Table of effective electron mass, density and mean nearest-neighbour distance: crystals of space group P4/mmm

Logged here are 11 crystals of space group P4/mmm with their effective electron mass, density and mean nearest-neighbour distance, computed at the r2SCAN level using GPAW.

```json
[
  {"crystal": "Mg2TeS", "electron mass (mₑ)": 0.278, "density (g/cm³)": 3.889, "mean nearest-neighbour distance (Å)": 2.797},
  {"crystal": "Ba2ScNbO6", "electron mass (mₑ)": 0.475, "density (g/cm³)": 6.001, "mean nearest-neighbour distance (Å)": 2.172},
  {"crystal": "Ag2PdBr4", "electron mass (mₑ)": 0.622, "density (g/cm³)": 5.766, "mean nearest-neighbour distance (Å)": 2.634},
  {"crystal": "ScTlF4", "electron mass (mₑ)": 0.637, "density (g/cm³)": 5.064, "mean nearest-neighbour distance (Å)": 2.184},
  {"crystal": "K2PtBr4", "electron mass (mₑ)": 0.721, "density (g/cm³)": 4.173, "mean nearest-neighbour distance (Å)": 2.724},
  {"crystal": "SrMgO2", "electron mass (mₑ)": 0.307, "density (g/cm³)": 4.256, "mean nearest-neighbour distance (Å)": 2.404},
  {"crystal": "CaMgSe2", "electron mass (mₑ)": 0.296, "density (g/cm³)": 3.910, "mean nearest-neighbour distance (Å)": 2.868},
  {"crystal": "Ca2ZrTiO6", "electron mass (mₑ)": 0.646, "density (g/cm³)": 4.138, "mean nearest-neighbour distance (Å)": 2.126},
  {"crystal": "NaLaTi2O6", "electron mass (mₑ)": 0.664, "density (g/cm³)": 5.006, "mean nearest-neighbour distance (Å)": 2.086},
  {"crystal": "Li2PdBr4", "electron mass (mₑ)": 0.607, "density (g/cm³)": 3.989, "mean nearest-neighbour distance (Å)": 2.630},
  {"crystal": "ZrAl2PbO6", "electron mass (mₑ)": 0.753, "density (g/cm³)": 7.283, "mean nearest-neighbour distance (Å)": 1.990}
]
```

- Density and mean nearest-neighbour distance broadly run against each other here: a higher density usually comes with a smaller mean nearest-neighbour distance.
- Ag2PdBr4 goes against this: its density is higher than that of Ca2ZrTiO6 (5.766 g/cm³ against 4.138 g/cm³), yet its mean nearest-neighbour distance is larger (2.634 Å against 2.126 Å).
- Density hardly separates K2PtBr4 from Ca2ZrTiO6 (4.173 g/cm³ and 4.138 g/cm³), whereas mean nearest-neighbour distance does so clearly (2.724 Å and 2.126 Å).